A table of crystals of space group R3m with their longitudinal speed of sound, Young's modulus and elastic constant C13

The values in the table were not taken from experiment but calculated with PET-OMat-S in UPET: they gave the longitudinal speed of sound, Young's modulus and elastic constant C13 of 11 crystals of space group R3m. We obtained the mean atomic mass from the formula of each crystal, not from the calculations.

| crystal | longitudinal speed of sound (km/s) | mean atomic mass (u) | Young's modulus (GPa) | C13 (GPa) |
|---|---|---|---|---|
| LiYTe2 | 2.5 | 88 | 11.6 | 13.2 |
| ZnAlSbTe | 4.1 | 85 | 64.6 | 23.3 |
| Al2CuAg2 | 4.5 | 67 | 93.1 | 66.7 |
| Al2CuAg | 5.2 | 56 | 116.8 | 65.3 |
| Si3Ge3SnC | 5.6 | 54 | 115.0 | 35.6 |
| ScGaIn3N5 | 5.9 | 53 | 145.1 | 74.8 |
| Si5Ge3Sn3C5 | 6.2 | 48 | 156.1 | 55.0 |
| Ga3B2P5 | 7.0 | 39 | 157.0 | 49.5 |
| TiCoNi3Si10 | 6.8 | 38 | 142.8 | 92.1 |
| Al5CoNi | 6.0 | 36 | 91.8 | 81.3 |
| CaCdFe4O8 | 6.4 | 36 | 129.2 | 94.0 |

- The elastic constant C13 was highest for CaCdFe4O8 and lowest for LiYTe2, with values of 94.0 GPa and 13.2 GPa.
- When the crystals were compared by mean atomic mass and by elastic constant C13, a higher mean atomic mass was mostly matched by a lower elastic constant C13.
- Comparing Al2CuAg2 with Ga3B2P5 gave a counterexample. The mean atomic mass of Al2CuAg2, 67 u, was higher than that of Ga3B2P5, 39 u, whereas its elastic constant C13, 66.7 GPa, was higher than the 49.5 GPa found for Ga3B2P5.
- With a mean atomic mass of 54 u, Si3Ge3SnC was close to ScGaIn3N5 at 53 u. Their elastic constants C13, however, were clearly apart, at 35.6 GPa and 74.8 GPa.

It should be kept in mind that calculations like these do not show whether all of these crystals can be made. Some exist only on paper.